## Volume per atom, elastic constant C44 and elastic constant C11 of crystals that contain yttrium

The volume per atom, elastic constant C44 and elastic constant C11 shown below for 14 crystals that contain yttrium were calculated with MACE-MPA-0, with every run done in MACE 0.3.16.

| crystal | structure | volume per atom (Å³) | C44 (GPa) | C11 (GPa) |
|---|---|---|---|---|
| YGe3H3O6 | R3m | 15.5 | 3.77 | 43.77 |
| SmYAu2Bi4 | P4mm | 27.1 | 16.78 | 72.06 |
| CaYMg4 | F-43m | 27.1 | 26.01 | 62.61 |
| SmYCuO4 | I4mm | 13.1 | 27.63 | 264.72 |
| YZn | CsCl type | 22.9 | 42.48 | 83.08 |
| LuYBiSb | R3m | 30.0 | 45.02 | 96.98 |
| Y2SeO2 | P-3m1 | 17.7 | 62.62 | 153.30 |
| Y6MoO12 | R-3 | 14.0 | 67.14 | 208.57 |
| LuY3O6 | R3 | 14.6 | 67.58 | 251.19 |
| YAl3O6 | R3 | 9.9 | 88.62 | 359.45 |
| LuY2N3 | P-3m1 | 14.4 | 120.76 | 324.34 |
| Y3ScB8 | P6/mmm | 11.5 | 125.55 | 390.22 |
| YNbBe2Si2 | P-3m1 | 14.9 | 135.42 | 271.07 |
| LaYAl2O6 | P4/mmm | 10.7 | 135.95 | 333.60 |

The volume per atom ranges from 9.9 Å³ for YAl3O6 to 30.0 Å³ for LuYBiSb. On the whole, the larger the volume per atom, the lower the elastic constant C11. The trend has exceptions. LuYBiSb has a larger volume per atom than YGe3H3O6 (30.0 Å³ against 15.5 Å³), yet its elastic constant C11, 96.98 GPa, is higher than that of YGe3H3O6, 43.77 GPa. If we split the table into crystals that contain oxygen and those that do not, the 7 in the first group have a mean volume per atom of 13.6 Å³ and the rest a mean of 21.1 Å³.